**Computed volume per atom, elastic constant C33 and Young's modulus for a set of crystals of space group P-3m1**

This section reports the volume per atom, elastic constant C33 and Young's modulus of 16 crystals of space group P-3m1. The values were calculated with SevenNet 0.13.0, using SevenNet-0+D3(BJ).

| crystal | volume per atom (Å³) | C33 (GPa) | Young's modulus (GPa) |
|---|---|---|---|
| Cs4TaBiF12 | 22.49 | 16.7 | 14 |
| Zr2TiVS8 | 19.39 | 50.9 | 58 |
| CdH2O2 | 10.12 | 61.2 | 51 |
| K3NaS2O8 | 14.61 | 77.3 | 53 |
| K3NaSe2O8 | 16.16 | 79.2 | 47 |
| K3NaTe2O8 | 17.59 | 85.2 | 34 |
| Ca2HN | 15.89 | 98.7 | 77 |
| BaMgAg2P2O8 | 12.66 | 130.7 | 90 |
| Ba3ZrPb2O9 | 15.83 | 193.5 | 168 |
| BaSr2MgGe2O8 | 14.06 | 245.3 | 134 |
| Ba3ZrSn2O9 | 14.65 | 258.8 | 217 |
| Mg4ZnCdO6 | 10.08 | 284.9 | 192 |
| AlGa2InO6 | 10.79 | 291.0 | 177 |
| YScAl2O6 | 11.12 | 301.1 | 225 |
| GaInCu2O4 | 12.49 | 404.2 | 84 |
| AlGaCu2O4 | 10.53 | 540.6 | 154 |

The elastic constants C33 roughly follow the Young's moduli, with the higher elastic constants C33 found mostly among the crystals of higher Young's modulus. This does not hold for Zr2TiVS8 compared with K3NaTe2O8. With a higher Young's modulus, 58 GPa versus 34 GPa, Zr2TiVS8 nonetheless has a lower elastic constant C33, 50.9 GPa versus 85.2 GPa. For the subset of 3 crystals that contain gallium, the average elastic constant C33 amounts to 411.9 GPa, whereas the other crystals average 144.9 GPa. In K3NaS2O8 77.3 GPa, K3NaSe2O8 79.2 GPa, K3NaTe2O8 85.2 GPa, where one element is exchanged for successive members of the same group, the elastic constant C33 grows from each compound to the next.

It cannot be concluded from these calculations that all of the crystals can be prepared, and some of them exist only on paper.